**Crystals of space group C2: static permittivity and transverse speed of sound**

This table covers 13 crystals of space group C2. Their static permittivity and transverse speed of sound were calculated in VASP 6.6.1 at the PBEsol level.

| crystal | static relative permittivity | transverse speed of sound (km/s) |
|---|---|---|
| Si2GeSnO8 | 5.2 | 2.5 |
| Si2CO6 | 5.6 | 4.6 |
| CsRb3O4 | 6.6 | 1.5 |
| Ge2SnO6 | 7.1 | 1.7 |
| GeC3O8 | 7.4 | 4.6 |
| Mg3Zn2CdS6 | 7.9 | 2.6 |
| MgZn3Si4O12 | 8.0 | 3.7 |
| LuYSi2O7 | 9.0 | 3.5 |
| Cu2B2SeS3 | 10.0 | 3.7 |
| Na5LiBr2Cl4 | 11.6 | 2.4 |
| Li2Ga2TeO3 | 12.3 | 1.8 |
| ZrSi3Ge2N8 | 13.6 | 4.3 |
| V2ZnCdO7 | 23.3 | 2.3 |

For these crystals, knowing the transverse speed of sound says little about the static permittivity. Averaged over the 5 entries that contain silicon, the transverse speed of sound is 3.7 km/s. For the rest it is 2.6 km/s.